The table lists band gaps for 9 crystals that contain sulfur, calculated with PBEsol in VASP. Structural relaxation used a different method, r2SCAN. The mean atomic mass is not a calculated result. It follows from the formula.

```
crystal              band gap (eV)  mean atomic mass (u)
ZrWSn2Se4S4 (P2)             0.000                  79.7
GaIn2S3 (Immm)               0.000                  65.9
Mg2Cd2Te2SeS (Pmm2)          1.042                  80.0
CdZnS2 (P6_3mc)              1.237                  60.5
BiS2 (C2/m)                  1.026                  91.0
Pb7SeS6 (C2/m)               0.323                 123.0
MgS2 (R-3m)                  0.892                  29.5
Ba3Zr2S7 (I4/mmm)            0.445                  68.2
HfTiS4 (Pc)                  0.270                  59.1
```

For ZrWSn2Se4S4 and Mg2Cd2Te2SeS, mean atomic mass is nearly equal (79.7 u against 80.0 u), while band gap differs clearly (0.000 eV against 1.042 eV). No clear link between mean atomic mass and band gap appears here.

Measured band gaps are usually larger than those from PBEsol.